### Surface energy and mean nearest-neighbour distance of films that contain magnesium

The table below collects the surface energy and mean nearest-neighbour distance for 9 films that contain magnesium, computed with rigid-ion Morse in LAMMPS.

```
crystal        crystal structure    film  surface energy (J/m²)  mean nearest-neighbour distance (Å)
Mg4NiO5(100)                C2/m  17.1 Å                   2.86                                 2.04
MgZn3O4(010)                Amm2  11.9 Å                   2.84                                 1.93
MgO(110)               rock salt   8.9 Å                   2.02                                 2.06
MgZn4O5(100)                 I-4  14.4 Å                   2.00                                 1.95
Mg2ZnO3(001)                C2/m   5.7 Å                   1.56                                 1.99
Mg5ZnO6(100)                C2/m  19.0 Å                   1.10                                 2.11
MgGeO3(001)                 C2/m   5.7 Å                   1.10                                 1.75
Mg3Zn2O5(110)             I4/mmm   6.4 Å                   1.06                                 2.09
MgSiO3(100)                 C2/m  18.5 Å                   0.89                                 1.70
```

Nothing in the table has a mean nearest-neighbour distance above that of Mg5ZnO6(100), 2.11 Å, or below that of MgSiO3(100), 1.70 Å. As for surface energy and mean nearest-neighbour distance, I can't see a clear link between them in these numbers.